For 13 crystals of space group I4/mmm that contain copper, the elastic constant C11, Poisson's ratio and shear modulus were calculated with PET-MAD-S 1.6 using UPET, and the results are collected in the table below.

| crystal | C11 (GPa) | Poisson's ratio | shear modulus (GPa) |
|---|---|---|---|
| CuAgSn | 104.6 | 0.4134 | 14.39 |
| Cu2PdH2 | 178.8 | 0.3753 | 37.30 |
| Cu2AgAu | 177.6 | 0.3643 | 36.95 |
| Cu2AgPt | 221.3 | 0.3627 | 46.38 |
| InCuSn | 88.3 | 0.3620 | 18.71 |
| ScCu2 | 119.1 | 0.3160 | 41.94 |
| CaCu2 | 76.8 | 0.3015 | 26.00 |
| Ti2AlCu | 170.9 | 0.2990 | 55.28 |
| TiAl4Cu | 88.6 | 0.2898 | 36.70 |
| Al4CuW | 122.5 | 0.2772 | 53.92 |
| ScAl8Cu4 | 180.1 | 0.2710 | 55.50 |
| Al4CuMo | 121.0 | 0.2593 | 53.39 |
| LaAl8Cu4 | 172.7 | 0.2308 | 56.48 |

LaAl8Cu4 has the highest shear modulus in the table, at 56.48 GPa, whereas the lowest shear modulus belongs to CuAgSn, at 14.39 GPa. There is a general tendency for the shear modulus to fall as the Poisson's ratio rises: a higher Poisson's ratio mostly goes with a lower shear modulus. Cu2AgPt and TiAl4Cu go against this tendency. The Poisson's ratio is higher for Cu2AgPt (0.3627) than for TiAl4Cu (0.2898), whereas the shear modulus of Cu2AgPt, 46.38 GPa, is higher than that of TiAl4Cu, 36.70 GPa. The mean shear modulus is 51.88 GPa among the 6 crystals that contain aluminium and 31.67 GPa among the remainder.